Point defects in crystals that contain hafnium: gap between filled and empty levels, maximum atomic spin moment, change in volume per atom and substitution energy

Calculated values of gap between filled and empty levels, maximum atomic spin moment, change in volume per atom and substitution energy follow for 11 point defects in crystals that contain hafnium. Method: PBE. Program: unnamed code.

| crystal | crystal structure | defect | gap between filled and empty levels (eV) | max. spin moment of an atom (μB) | change in volume (%) | substitution energy (eV) |
|---|---|---|---|---|---|---|
| ZrHf3O8 | P1 | N-doped, cell of 24 atoms | 0.958 | 0.592 | 0.6 | 5.21 |
| HfSiO4 | I4_1/amd | N-doped, cell of 36 atoms | 0.715 | 0.493 | 0.6 | 5.26 |
| MgHfSi2O7 | C2 | Au-doped, cell of 44 atoms | 0.653 | 0.487 | 2.1 | 7.10 |
| Zr3Hf3N4O6 | Cm | C-doped, cell of 32 atoms | 0.153 | 0.371 | 0.6 | 4.23 |
| Hf2TiSnO8 | P2 | H-doped, cell of 48 atoms | 0.000 | 0.248 | 0.5 | 4.51 |
| HfSiN2O | P2_1 | Bi-doped, cell of 30 atoms | 0.195 | 0.225 | 4.9 | 6.45 |
| SrHfO3 | I4/mcm | Bi-doped, cell of 40 atoms | 0.000 | 0.223 | 0.1 | 6.26 |
| HfSi5N8 | Pm | Bi-doped, cell of 42 atoms | 0.184 | 0.177 | 3.5 | 7.13 |
| ZrHfGe2O8 | I-4 | Ga-doped, cell of 24 atoms | 0.000 | 0.103 | 0.9 | 1.46 |
| HfSiC2 | Cm | Nb-doped, −1.5% biaxial strain in the (11-20) plane, cell of 32 atoms | 0.000 | 0.082 | -0.6 | 0.53 |
| HfGeO4 | I4_1/a | Sc-doped, cell of 24 atoms | 0.000 | 0.073 | 0.3 | 2.61 |

Crystals with a larger gap between filled and empty levels mostly have a larger maximum atomic spin moment as well. An exception: Bi-doped HfSi5N8 has a larger gap between filled and empty levels than H-doped Hf2TiSnO8 (0.184 eV, 0.000 eV), but a smaller maximum atomic spin moment (0.177 μB, 0.248 μB). Compare also Bi-doped HfSiN2O with C-doped Zr3Hf3N4O6. The gap between filled and empty levels is larger for Bi-doped HfSiN2O (0.195 eV) than for C-doped Zr3Hf3N4O6 (0.153 eV). The maximum atomic spin moment does not follow. It is smaller for Bi-doped HfSiN2O (0.225 μB) than for C-doped Zr3Hf3N4O6 (0.371 μB).

The defect energies assume neutral defects. Atoms added or removed come from or go to the pure elements.